**Crystals of three elements and their minimum direct gaps**

This section reports the minimum direct gaps of 17 crystals of three elements. The values were computed at the PBEsol+D3(BJ) level using VASP. The structures were not relaxed at the level used here. They were relaxed beforehand with r2SCAN. The mean atomic mass is determined by the formula and does not depend on the calculations.

| crystal | mean atomic mass (u) | minimum direct gap (eV) |
|---|---|---|
| MgZnO2 (C2/m) | 30.42 | 2.0 |
| GaCuTe2 (I-42d) | 97.12 | 0.3 |
| MgZn4O5 (C2/m) | 36.58 | 1.7 |
| SrAl2Se4 (Cccm) | 65.35 | 3.0 |
| Al3GaO6 (R-3) | 24.67 | 4.9 |
| NaMgF3 (Pnma) | 20.86 | 7.0 |
| CaSb2O6 (P-31m) | 42.18 | 3.3 |
| BeSnAs2 (I-42d) | 69.39 | 0.9 |
| MgZnO2 (Pmc2_1) | 30.42 | 2.0 |
| BaCu2O2 (I4_1/amd) | 59.28 | 1.3 |
| Al4GaAs5 (Cm) | 55.23 | 1.6 |
| SrGa2Se4 (Cccm) | 77.56 | 1.9 |
| CaCd2P2 (P-3m1) | 65.37 | 0.8 |
| AlCuO2 (P6_3/mmc) | 30.63 | 2.5 |
| MgZnO2 (Pmmn) | 30.42 | 2.9 |
| MgAl2O4 (spinel) | 20.32 | 5.3 |
| AlGa4As5 (Cm) | 68.05 | 0.7 |

The minimum direct gap ranges from 0.3 eV for GaCuTe2 to 7.0 eV for NaMgF3. In general, the minimum direct gap falls as the mean atomic mass rises, though not in every case. The tendency does not hold for SrAl2Se4 and MgZn4O5. Of the two, SrAl2Se4 has the higher mean atomic mass, at 65.35 u compared with 36.58 u. Its minimum direct gap, however, is larger: 3.0 eV compared with 1.7 eV. Among the 3 entries that contain arsenic, the mean minimum direct gap is 1.1 eV. Among the other entries, it is 2.8 eV.